This table holds distance to the site's neighbours and change in volume per atom of 16 point defects in crystals that contain indium. Each value is an r2SCAN result from the unnamed code.

| crystal | crystal structure | defect | mean distance to neighbours (Å) | change in volume (%) |
|---|---|---|---|---|
| InAg6Sn | P4/mmm | Hg-doped, cell of 32 atoms | 2.976 | -0.09 |
| In5As4P | I-4 | 8.33% Te | 2.900 | 2.73 |
| In6SbAs2P3 | P31m | 16.7% Pb | 2.811 | 3.92 |
| GaIn4P5 | R3m | Pb-doped, cell of 30 atoms | 2.691 | 1.68 |
| ZnInAsSe | R3m | Ga-doped, cell of 28 atoms | 2.619 | 1.31 |
| AlIn5As6 | Cm | Mg-doped, cell of 48 atoms | 2.581 | -0.34 |
| AlIn6As7 | Cm | Ti-doped, cell of 28 atoms | 2.524 | -0.69 |
| In2S3 | R-3c | Fe-doped, cell of 40 atoms | 2.512 | -1.21 |
| InHgAsSe | R3m | Ti-doped, cell of 28 atoms | 2.506 | -1.01 |
| In2CO | R3m | P-doped, cell of 28 atoms | 2.501 | 3.14 |
| Al2GaInSbAs3 | P1 | 25% Ge | 2.473 | -1.40 |
| Sc4In3N7 | C2/m | Cd-doped, cell of 28 atoms | 2.385 | 0.44 |
| Sc3In2N5 | C2/m | 25% Cd | 2.377 | 0.49 |
| InP | rock salt | 6.25% Fe | 2.317 | -1.52 |
| GaInAsN | I2_12_12_1 | Al-doped, cell of 32 atoms | 2.210 | -1.84 |
| GaInO3 | P6_3/mmc | Al-doped, cell of 40 atoms | 1.988 | -2.27 |

The distance to the site's neighbours ranges from 1.988 Å for Al-doped GaInO3 to 2.976 Å for Hg-doped InAg6Sn. Distance to the site's neighbours and change in volume per atom tend to rise together. A larger distance to the site's neighbours usually comes with a larger change in volume per atom. Hg-doped InAg6Sn and P-doped In2CO go against this. Hg-doped InAg6Sn has the larger distance to the site's neighbours (2.976 Å against 2.501 Å), yet its change in volume per atom is smaller: -0.09 % against 3.14 %. Mean distance to the site's neighbours: 2.324 Å for the 3 crystals that contain nitrogen, 2.569 Å for the others. With distance to the site's neighbours values of 2.524 Å and 2.501 Å, Ti-doped AlIn6As7 and P-doped In2CO are almost alike. In change in volume per atom they are not: -0.69 % against 3.14 %.